**Crystals that contain iron compared by shear modulus, Poisson's ratio and Debye temperature**

Here we have 9 crystals that contain iron. For each one, the shear modulus, Poisson's ratio and Debye temperature were calculated with PET-OMat-S in UPET.

```
crystal             shear modulus (GPa)  Poisson's ratio  elastic Debye temperature (K)
MnFeNi3Cu3 (P-4m2)                 62.9           0.3183                            400
MnFe9PdPt (Pm)                     55.4           0.3351                            347
FeCoNi2 (P4/mmm)                   91.8           0.2899                            484
Fe5Ni (P-6m2)                     116.4           0.1583                            540
TaVFe2 (P4/mmm)                    74.8           0.3417                            371
Fe8Te6SeS (Amm2)                   18.1           0.2331                            201
FeNi2 (I4/mmm)                     83.5           0.2825                            462
FeNiPt2 (Pmmm)                    114.2           0.2521                            375
Fe3Au (Cu3Au type)                 39.0           0.3615                            262
```

Fe5Ni has the highest Debye temperature here, 540 K. Fe8Te6SeS has the lowest, 201 K. The Debye temperature and the shear modulus tend to move together. A higher Debye temperature usually comes with a higher shear modulus. There can be exceptions.

Not every pair follows this. For FeNi2, the Debye temperature is 462 K, above the 375 K of FeNiPt2. But the shear modulus of FeNi2 is 83.5 GPa, which is lower than the 114.2 GPa of FeNiPt2. Take the 5 crystals that contain nickel as one group. Their Debye temperature averages 452 K. Everything else averages 295 K.